For 8 crystals that contain gallium, the volume per atom, Fermi velocity and density of states near the Fermi level were calculated with AM05 using VASP 6.6.1. The results are given in the table below.

```
crystal   structure  volume per atom (Å³)  mean Fermi velocity (×10⁵ m/s)  DOS within 0.2 eV of the Fermi level (states/eV per atom)
Ga2TeS       P4/mmm                  21.3                            9.37                                                      0.320
GaInP2         R-3m                  18.3                            7.04                                                      0.531
AlGaAsN        Pmm2                  16.0                            4.51                                                      0.160
GaIr3    Cu3Au type                  14.0                            3.05                                                      1.113
V2Ga         I4/mmm                  13.4                            2.67                                                      0.907
MnGaRh2     Heusler                  13.2                            2.17                                                      0.659
Ga2NiPt      P4/mmm                  13.2                            6.42                                                      0.456
GaFe2Co       F-43m                  11.2                            2.48                                                      0.780
```

Crystals with a higher Fermi velocity generally had a larger volume per atom, although the trend was not strict. The trend was broken by Ga2NiPt and GaIr3: although the Fermi velocity was higher for Ga2NiPt (6.42 ×10⁵ m/s) than for GaIr3 (3.05 ×10⁵ m/s), the volume per atom of Ga2NiPt was smaller, at 13.2 Å³ against 14.0 Å³. The volume per atom was largest for Ga2TeS (21.3 Å³) and smallest for GaFe2Co (11.2 Å³).